We calculated change in volume per atom and distance to the site's neighbours for 10 point defects in crystals that contain arsenic with PBEsol in SIESTA, and the results are collected in the table below.

```
crystal,crystal structure,defect,change in volume (%),mean distance to neighbours (Å)
Ga4InAs3P2,R3m,16.7% Bi,3.7,2.71
AlGaAsN,P3m1,12.5% Ge,0.9,1.96
CaAuAs,P6_3/mmc,12.5% La,0.6,3.23
In5SbAs4,R3m,6.67% Mg,-0.5,2.62
Sr2AsH,P4/mmm,"Ge-doped, −1% biaxial strain in the (001) plane, cell of 32 atoms",-0.8,3.22
In6SbAs5,Pm,16.7% Cd,-0.9,2.64
GaInSbAs,Pmm2,25% Ge,1.5,2.64
AlGaBiAs,I2_12_12_1,"25% Si, +2% biaxial strain in the (001) plane",-0.4,2.59
AlInAs2,R3m,7.14% Sn,1.6,2.69
CoAgAs4,R-3m,6.25% Ge,-0.3,2.76
```

CaAuAs with 12.5% La comes out on top for distance to the site's neighbours with 3.23 Å, while AlGaAsN with 12.5% Ge sits at the bottom with 1.96 Å. Knowing the change in volume per atom of a crystal here tells you little about its distance to the site's neighbours. For distance to the site's neighbours, the mean is 2.41 Å across the 3 crystals that contain aluminium and 2.83 Å across the others.